For 16 point defects in crystals that contain niobium I calculated the substitution energy and density of states near the Fermi level with PBEsol, running the calculations in VASP. The table lists the results.

```
crystal     crystal structure                             defect  substitution energy (eV)  DOS within 0.4 eV of the Fermi level (states/eV per atom)
Nb4N3                  I4/mmm          W-doped, cell of 35 atoms                      1.89                                                      0.390
Ta4NbC5                  C2/m         Ti-doped, cell of 30 atoms                     -0.86                                                      0.320
NbSF2                  P4/mmm         Ta-doped, cell of 32 atoms                      0.09                                                      0.452
KNb4O5F                P4/mmm          B-doped, cell of 33 atoms                      7.49                                                      0.335
Nb2CS                P6_3/mmc         Se-doped, cell of 32 atoms                      0.82                                                      0.449
Nb2AsC               P6_3/mmc         Bi-doped, cell of 32 atoms                      2.30                                                      0.374
TiNb3Al2C2               P3m1         Ge-doped, cell of 32 atoms                     -0.32                                                      0.361
NbSiC2                   P3m1         Ta-doped, cell of 36 atoms                     -0.11                                                      0.447
TaNbN2                    P-6          H-doped, cell of 36 atoms                      3.47                                                      0.195
Ti2Nb2CN3              I4/mmm         Pb-doped, cell of 32 atoms                      7.62                                                      0.415
NbS2                        –  Bi-doped, sheet, cell of 36 atoms                      3.62                                                      0.395
Ti4NbRu5                 P4/m         Mo-doped, cell of 30 atoms                      2.32                                                      0.573
TiTaNb2C2                P3m1          V-doped, cell of 24 atoms                      0.41                                                      0.616
Nb3CN2                  P-6m2          O-doped, cell of 24 atoms                     -3.95                                                      0.280
TaNbCN                   Amm2          W-doped, cell of 24 atoms                      1.95                                                      0.365
NbSiAs                 P4/nmm         Zr-doped, cell of 24 atoms                     -0.47                                                      0.243
```

The density of states near the Fermi level and the substitution energy do not follow each other in any clear way here. In this table V-doped TiTaNb2C2 reaches the highest density of states near the Fermi level, 0.616 states/eV per atom, while H-doped TaNbN2 has the lowest density of states near the Fermi level, 0.195 states/eV per atom. I split the table into the 4 crystals that contain titanium and the others. The mean density of states near the Fermi level is 0.491 states/eV per atom for the first group and 0.354 states/eV per atom for the second.